The lattice parameter b and minimum direct gap shown in the table for 9 crystals of space group Cmmm that contain nitrogen are not measured but computed, using PBEsol as implemented in Quantum ESPRESSO.

```
crystal     b (Å)  minimum direct gap (eV)
Sc3GaN4    8.9357                     0.41
Sc3InN4    9.0661                     0.71
YSc2InN4   9.3218                     0.71
Y3InN4     9.6940                     0.78
Y3GaN4     9.7683                     0.52
InAlN2    12.3509                     1.84
ScInN2    12.8726                     1.20
YScAlN3   13.3440                     0.38
Sc5InN6   13.5112                     0.43
```

Of all the crystals in the table, InAlN2 has the largest minimum direct gap, at 1.84 eV, whereas YScAlN3 has the smallest minimum direct gap, at 0.38 eV. No clear trend emerges when the lattice parameter b is set against the minimum direct gap for the crystals listed here.